### Point defects in crystals that contain lithium, with calculated gap between filled and empty levels and maximum atomic spin moment

Listed below are 6 point defects in crystals that contain lithium with their gap between filled and empty levels and maximum atomic spin moment, as calculated with RPBE in GPAW 26.7.0. Before these calculations, all structures had been relaxed using PBE.

\begin{tabular}{lrrrr}
\hline
crystal & crystal structure & defect & gap between filled and empty levels (eV) & max. spin moment of an atom (μB) \\
\hline
LiPSe2 & Cc & As-doped, +2.4\% biaxial strain in the (100) plane, cell of 32 atoms & 0.000 & 0.2 \\
Li16Nb2N8O & R-3 & S-doped, cell of 27 atoms & 0.398 & 0.3 \\
Li2TaNbO6 & R3 & Ta vacancy, cell of 39 atoms & 0.000 & 0.6 \\
Li2ICl & R-3m & I vacancy, cell of 27 atoms & 1.177 & 0.0 \\
Li4TiO4 & Cmcm & Sb-doped, cell of 36 atoms & 0.457 & 0.2 \\
Li2ZrTeO6 & R3 & Zr vacancy, cell of 39 atoms & 0.000 & 0.4 \\
\hline
\end{tabular}

The table showed a tendency for crystals of larger maximum atomic spin moment to have a smaller gap between filled and empty levels. Compared with As-doped LiPSe2, S-doped Li16Nb2N8O had a larger maximum atomic spin moment, 0.3 μB against 0.2 μB, but a larger gap between filled and empty levels, 0.398 eV against 0.000 eV, contrary to the tendency.